Crystals that contain palladium: mean nearest-neighbour distance and density of states near the Fermi level

For 7 crystals that contain palladium, mean nearest-neighbour distance and density of states near the Fermi level were calculated with VASP at the PBE+rVV10L level, and the results are collected below. As for the mean atomic mass, it is given by the formula rather than computed.

| crystal | structure | mean nearest-neighbour distance (Å) | mean atomic mass (u) | DOS within 0.2 eV of the Fermi level (states/eV per atom) |
|---|---|---|---|---|
| Ni3PdSi2Ge2 | Pm | 2.35 | 60 | 0.287 |
| LiPd2Ge | Heusler | 2.62 | 73 | 0.456 |
| LiPd2As | Heusler | 2.65 | 74 | 0.523 |
| Pd4SiGe3 | I4mm | 2.56 | 84 | 0.255 |
| NbPd3 | I4/mmm | 2.77 | 103 | 0.483 |
| PdSb | NiAs type | 2.77 | 114 | 0.450 |
| AuPd3 | Cu3Au type | 2.81 | 129 | 1.280 |

Where the mean nearest-neighbour distance is larger, the density of states near the Fermi level is usually higher too. Against this trend, PdSb has a larger mean nearest-neighbour distance than LiPd2As (2.77 Å and 2.65 Å), but its density of states near the Fermi level of 0.450 states/eV per atom is lower than the 0.523 states/eV per atom of LiPd2As. The highest density of states near the Fermi level in the table belongs to AuPd3, at 1.280 states/eV per atom, and the lowest to Pd4SiGe3, at 0.255 states/eV per atom. Of the crystals listed, 3 contain germanium. Their mean density of states near the Fermi level is 0.333 states/eV per atom, while the remaining ones average 0.684 states/eV per atom.